Calculated values of the minimum direct gaps for 8 crystals that contain magnesium are summarized below. The calculations used HSE06@PBE as implemented in GPAW. All structures used here were relaxed beforehand with PBE. The mean atomic mass needs no calculation, since it follows from the chemical formula alone.

| crystal | structure | mean atomic mass (u) | minimum direct gap (eV) |
|---|---|---|---|
| Mg3CdHg2Te6 | Pm | 113 | 1.10 |
| Mg2Cd2TeSe3 | Cm | 80 | 1.73 |
| KMgAs | P4/nmm | 46 | 1.81 |
| Mg3Zn3Cd2O8 | P3m1 | 39 | 2.18 |
| Mg2Zn2TeSeS2 | P1 | 56 | 2.26 |
| MgZnTe2O8 | P2 | 39 | 2.89 |
| MgZn2O3 | Imm2 | 34 | 3.14 |
| SrMgH4 | Cmc2_1 | 19 | 4.32 |

Crystals with a larger minimum direct gap tend to have a lower mean atomic mass, although the trend is not strict. Compared with KMgAs, Mg2Zn2TeSeS2 has a larger minimum direct gap (2.26 eV versus 1.81 eV) but a mean atomic mass that is higher (56 u versus 46 u), contrary to the general tendency.

The 3 crystals that contain cadmium have a mean minimum direct gap of 1.67 eV, the others one of 2.88 eV. Among these crystals, SrMgH4 has the largest minimum direct gap, 4.32 eV, and Mg3CdHg2Te6 the smallest, 1.10 eV.